Density and mean nearest-neighbour distance for a set of crystals that contain silver

Using VASP with r2SCAN-L, we calculated the density and mean nearest-neighbour distance of 6 crystals that contain silver. Here are the numbers. The mean atomic mass is not a calculated result. It follows directly from the formula.

| crystal | density (g/cm³) | mean nearest-neighbour distance (Å) | mean atomic mass (u) |
|---|---|---|---|
| AlCd2AgS4 (I-42m) | 4.3 | 2.3682 | 61 |
| TiCu4Ag (F-43m) | 8.4 | 2.5642 | 68 |
| InAgGeSe4 (I-4) | 5.4 | 2.4683 | 87 |
| Al2Cu3Ag (P3m1) | 7.0 | 2.6014 | 59 |
| InAg2 (Cmcm) | 9.4 | 2.9559 | 110 |
| Ag3Sn (P6_3/mmc) | 9.5 | 2.9784 | 111 |

Looking at the mean nearest-neighbour distance, Ag3Sn comes out on top with 2.9784 Å, and AlCd2AgS4 comes last with 2.3682 Å. On the whole, the mean nearest-neighbour distance goes up with the density: where the density is higher, the mean nearest-neighbour distance is mostly larger too. For TiCu4Ag against Al2Cu3Ag it works the other way: the higher density belongs to TiCu4Ag (8.4 g/cm³ against 7.0 g/cm³), but the mean nearest-neighbour distance of TiCu4Ag is smaller (2.5642 Å against 2.6014 Å).